Values of density, longitudinal speed of sound, elastic constant C12 and elastic constant C11 are given for 9 crystals of space group I4/m. All were obtained from SevenNet-l3i5 calculations performed with SevenNet.

```
crystal    density (g/cm³)  longitudinal speed of sound (km/s)  C12 (GPa)  C11 (GPa)
Ti4CrN5                5.5                                8.54     173.99      423.6
Ti5Se4                 5.5                                4.79      75.40      114.0
Zr5Se4                 6.3                                4.22      55.38       92.7
Zr4CrN5                6.9                                6.96     152.18      329.4
Ba2HfPbO6              8.1                                4.64      77.98      223.1
CrNi4                  8.7                                6.18     162.32      311.8
Hf5Se4                10.2                                3.54      66.08      104.7
Ta4VN5                13.3                                5.64     325.13      433.0
Co2NiPt12             18.7                                4.37     202.60      340.3
```

Crystals with a higher longitudinal speed of sound generally have a higher elastic constant C11 as well. Ti5Se4 departs from this tendency: its longitudinal speed of sound is higher than that of Co2NiPt12 (4.79 km/s against 4.37 km/s), yet its elastic constant C11 is lower (114.0 GPa against 340.3 GPa). Of the crystals listed, Ti4CrN5 has the highest longitudinal speed of sound (8.54 km/s) and Hf5Se4 the lowest (3.54 km/s).